### Crystals of space group Amm2: density of states near the Fermi level and density

For 8 crystals of space group Amm2, the table gives the density of states near the Fermi level and density as LDA calculations in VASP 6.6.1 yield them.

```
crystal,DOS within 0.2 eV of the Fermi level (states/eV per atom),density (g/cm³)
CaHfPt2,0.51,13.314
SrHfPt2,0.51,13.103
BaHfPt2,0.72,11.968
Co2Ru,1.34,11.036
Ni2Ru,1.47,10.788
Hf2Ti7,0.95,7.533
CaTaNb2O6,0.30,6.897
ZrSiGe2,0.44,5.533
```

We find no clear connection between the density of states near the Fermi level and the density among these crystals. Ni2Ru has the highest density of states near the Fermi level in the table, 1.47 states/eV per atom, and CaTaNb2O6 the lowest, 0.30 states/eV per atom.